### Crystals that contain selenium compared by transverse speed of sound, formation energy and elastic constant C44

For 7 crystals that contain selenium, we calculated the transverse speed of sound, formation energy and elastic constant C44 with SevenNet-l3i5, using SevenNet, and collect the results here.

```
crystal	structure	transverse speed of sound (km/s)	formation energy (eV/atom)	C44 (GPa)
Gd8SeS3O8	P-3m1	2.638	-3.13	57.5
Ti5Se4	I4/m	2.485	-1.09	48.4
Nb5Se4	I4/m	2.009	-0.68	44.8
ZnCd2Se2S	I-4m2	1.821	-0.66	23.3
Cd4SeS3	P3m1	1.781	-0.63	13.2
LaFeSe3	cubic perovskite	1.746	-0.87	12.7
Cd2SeS	P3m1	1.729	-0.63	12.9
```

In this set, the elastic constant C44 is highest for Gd8SeS3O8 (57.5 GPa) and lowest for LaFeSe3 (12.7 GPa). As the elastic constant C44 rises, the transverse speed of sound mostly rises too, though not in every case. Compare Cd2SeS and LaFeSe3: Cd2SeS has the higher elastic constant C44, 12.9 GPa against 12.7 GPa, yet its transverse speed of sound of 1.729 km/s is lower than the 1.746 km/s found for LaFeSe3. Taken as a group, the 3 crystals that contain cadmium have a mean elastic constant C44 of 16.5 GPa, while the others have one of 40.9 GPa.